The table below listed the density, maximum zone-centre phonon frequency without LO shift, volume per atom and minimum optical phonon frequency of 8 crystals that contain gallium, all calculated with PBE in the unnamed plane-wave code.

```
crystal,density (g/cm³),"max. phonon at Γ, no LO shift (cm⁻¹)",volume per atom (Å³),min. optical phonon at Γ (cm⁻¹)
AlGaPN (Pm),3.738,656,15.733,59.1
Sc2GaInN4 (P3m1),4.825,638,14.217,74.4
AlGa2N3 (P3m1),5.064,729,11.392,121.5
Ga2SbAs (P-4m2),5.206,223,26.806,61.3
Ga4Sb3As (Amm2),5.253,220,28.412,43.3
GdGa3O6 (C2/m),5.918,734,12.976,66.8
Ga2InCuO4 (P-6m2),6.448,682,12.291,48.4
GaInO3 (P6_3/mmc),6.450,626,11.973,81.0
```

The table showed a tendency for the volume per atom to be smaller in crystals whose minimum optical phonon frequency was higher. Comparing Sc2GaInN4 with Ga2InCuO4 gave a counterexample. The minimum optical phonon frequency of Sc2GaInN4, 74.4 cm⁻¹, was higher than that of Ga2InCuO4, 48.4 cm⁻¹, whereas its volume per atom, 14.217 Å³, was larger than the 12.291 Å³ found for Ga2InCuO4. For the 3 entries that contain oxygen, the mean volume per atom came to 12.413 Å³, whereas the other entries gave 19.312 Å³. Of all entries, Ga4Sb3As had the largest volume per atom (28.412 Å³) and AlGa2N3 the smallest volume per atom (11.392 Å³). Volumes calculated with PBE are usually slightly larger than measured, and the densities are correspondingly slightly too low. The calculations said nothing about whether every one of these crystals can be synthesised. Some are known only as predictions.